Table of calculated band gap, maximum zone-centre phonon frequency without LO shift, mean nearest-neighbour distance and density for crystals of two elements

Calculations with PBE+D3(BJ) in Quantum ESPRESSO were carried out for 11 crystals of two elements. The table gives the resulting band gap, maximum zone-centre phonon frequency without LO shift, mean nearest-neighbour distance and density.

| crystal | band gap (eV) | max. phonon at Γ, no LO shift (cm⁻¹) | mean nearest-neighbour distance (Å) | density (g/cm³) |
|---|---|---|---|---|
| Li2S (antifluorite) | 3.34 | 407.02 | 2.41 | 1.77 |
| BeCl2 (Ibam) | 6.50 | 688.96 | 2.03 | 2.01 |
| BeCl2 (fluorite) | 2.01 | 226.99 | 2.57 | 2.55 |
| SnS2 (I-42d) | 1.58 | 342.25 | 2.42 | 3.83 |
| GaS (P-6m2) | 1.55 | 357.38 | 2.34 | 3.93 |
| CaSe2 (I4/mmm) | 0.16 | 249.96 | 2.65 | 4.36 |
| InTe (P6_3/mmc) | 0.22 | 203.39 | 2.82 | 5.71 |
| LaS (rock salt) | 0.00 | 267.61 | 2.91 | 5.76 |
| SnO (Pmn2_1) | 1.27 | 465.20 | 2.16 | 6.05 |
| Bi2S3 (R-3m) | 0.55 | 264.15 | 2.78 | 6.73 |
| HgF2 (fluorite) | 0.83 | 226.87 | 2.43 | 8.96 |

A larger mean nearest-neighbour distance mostly goes together with a smaller band gap in this table. The tendency does not hold for BeCl2 (fluorite) and SnO: with 2.57 Å the mean nearest-neighbour distance of BeCl2 (fluorite) is larger than the 2.16 Å of SnO, while the band gap of BeCl2 (fluorite), 2.01 eV, is larger than that of SnO, 1.27 eV.